## Crystals of two elements and their net spin moment per atom and Fermi velocity

Calculations with WC in SIESTA provided the net spin moment per atom and Fermi velocity for the 13 crystals of two elements in the following table.

```
crystal   structure  net moment per atom (μB)  mean Fermi velocity (×10⁵ m/s)
VPd3         I4/mmm                     0.157                           3.027
CoRu3          Imm2                     0.105                           3.768
FeCo3        P4/mmm                     1.853                           3.217
NiCu         P4/nmm                     0.188                           2.278
CoCu      CsCl type                     0.737                           3.202
TiAg      CsCl type                     0.520                           2.967
TiCo3    Cu3Au type                     0.260                           2.414
VPt       CsCl type                     1.023                           3.017
FeNi        WC type                     1.595                           3.430
FeTe      rock salt                     1.530                           2.078
CoCu        WC type                     0.782                           3.141
HfCo      CsCl type                     0.219                           3.845
FeCo           Cmme                     2.142                           2.813
```

Between net spin moment per atom and Fermi velocity, the table shows no evident trend. At 3.845 ×10⁵ m/s, the Fermi velocity of HfCo is the highest in the table, while FeTe has the lowest, 2.078 ×10⁵ m/s.